# Calculated density, volume per atom, minimum optical phonon frequency and maximum zone-centre phonon frequency without LO shift of crystals of three elements

We calculated the density, volume per atom, minimum optical phonon frequency and maximum zone-centre phonon frequency without LO shift of 17 crystals of three elements using PET-OMAD-S as implemented in UPET, and the results are collected in the following table.

```
crystal                    density (g/cm³)  volume per atom (Å³)  min. optical phonon at Γ (cm⁻¹)  max. phonon at Γ, no LO shift (cm⁻¹)
ZrRuSb (half-Heusler)                  8.5                20.496                              156                                 172.2
TiCdSb2 (R3m)                          6.4                26.039                               49                                 232.8
K2PtBr4 (P4/mmm)                       4.2                33.096                               48                                 233.9
LiCd2Ru (Heusler)                      8.5                16.215                              136                                 337.2
Co3IrSi4 (R3)                          8.9                11.283                              134                                 432.2
BaTaO3 (cubic perovskite)              9.0                13.530                              114                                 561.0
ScRh3B (Pm-3m)                         9.0                13.463                              134                                 587.8
Sc3C2Cl (P-3m1)                        3.7                14.532                              125                                 600.6
BaSnO3 (cubic perovskite)              7.2                14.046                              120                                 606.4
Ti4Fe2O (C2/m)                         6.0                12.703                               79                                 620.4
VMoN2 (P-6m2)                          8.0                 9.122                              234                                 621.8
ScAgO2 (P6_3/mmc)                      5.7                13.538                               16                                 672.1
Sc5GaN6 (P-6m2)                        4.1                12.805                              126                                 675.7
WMoC (Pmn2_1)                         13.2                12.238                              122                                 684.3
ScGa5N6 (Cm)                           5.6                11.833                              123                                 690.4
Al2GaN3 (P3m1)                         4.3                10.790                              144                                 767.4
B4PN3 (P-43m)                          3.3                 7.313                              467                                1168.9
```

Of all entries, K2PtBr4 shows the largest volume per atom, 33.096 Å³, and B4PN3 the smallest, 7.313 Å³. In general, a higher maximum zone-centre phonon frequency without LO shift goes along with a smaller volume per atom in this set. This trend does not hold for every pair, however. Of ScAgO2 and Co3IrSi4, ScAgO2 has the higher maximum zone-centre phonon frequency without LO shift (672.1 cm⁻¹ against 432.2 cm⁻¹), yet its volume per atom (13.538 Å³) is larger than that of Co3IrSi4 (11.283 Å³). A mean volume per atom of 10.373 Å³ is found for the 5 crystals that contain nitrogen, against 16.765 Å³ for the remaining crystals.